**Band gaps computed for crystals of space group P6_422**

The table lists the band gaps of 6 crystals of space group P6_422, calculated with HSE06 in VASP 6.6.1. These calculations start from structures relaxed with PBE. No calculation is needed for the mean atomic mass, since the formula determines it.

| crystal | band gap (eV) | mean atomic mass (u) |
|---|---|---|
| GeO2 | 4.92 | 34.88 |
| CrSi2 | 1.40 | 36.06 |
| SiO2 | 7.36 | 20.03 |
| MgTe | 2.36 | 75.95 |
| MoSi2 | 0.57 | 50.71 |
| ZnTe | 1.10 | 96.49 |

- The band gap and the mean atomic mass tend to move in opposite directions: a larger band gap usually comes with a lower mean atomic mass.
- MgTe and CrSi2 run counter to this tendency. The band gap of MgTe (2.36 eV) exceeds that of CrSi2 (1.40 eV), whereas the mean atomic mass of MgTe (75.95 u) is higher than that of CrSi2 (36.06 u).
- The band gap is largest for SiO2, at 7.36 eV, and smallest for MoSi2, at 0.57 eV.